## Calculated mean nearest-neighbour distance and maximum atomic spin moment of crystals of four elements

For 13 crystals of four elements, the mean nearest-neighbour distance and maximum atomic spin moment given here were calculated with PBEsol, using the unnamed code. The mean atomic mass is included for reference. It is derived from the composition, not calculated.

```
crystal      structure  mean atomic mass (u)  mean nearest-neighbour distance (Å)  max. spin moment of an atom (μB)
LiMg6CrO8       P4/mmm                 20.80                                 2.03                             2.308
KNaCr2F8          Immm                 26.51                                 1.98                             2.303
ZrTi2Cr2N5         R3m                 36.10                                 2.09                             1.969
ZnCuGe2O6           R3                 37.02                                 1.90                             0.632
Sr2TiMoO6         I4/m                 41.51                                 2.11                             0.000
Sr3Fe2CuO6      P4/mmm                 44.51                                 2.08                             2.487
KHf2FeO6          Amm2                 54.79                                 2.06                             3.509
Ba2Mn2As2O    P6_3/mmc                 78.63                                 2.46                             3.557
InFe3Co3Ir        Pmmm                 81.42                                 2.47                             2.866
Ta5Cr2WN8         C2/m                 81.54                                 2.14                             0.539
Sr2Mn2ZnSn3       I4mm                 88.33                                 2.84                             3.049
MnCd2Re5Ge4       Cmmm                125.11                                 2.59                             2.786
Nd2GaAu2Bi       P-6m2                160.19                                 2.88                             3.405
```

Among the crystals listed, Nd2GaAu2Bi has the largest mean nearest-neighbour distance, at 2.88 Å, and ZnCuGe2O6 the smallest, at 1.90 Å. In general, a higher mean atomic mass goes together with a larger mean nearest-neighbour distance in this set, although the relation is not strict. ZnCuGe2O6 and LiMg6CrO8 illustrate that the relation is not strict: ZnCuGe2O6 has the higher mean atomic mass of the two (37.02 u against 20.80 u), yet the smaller mean nearest-neighbour distance (1.90 Å against 2.03 Å).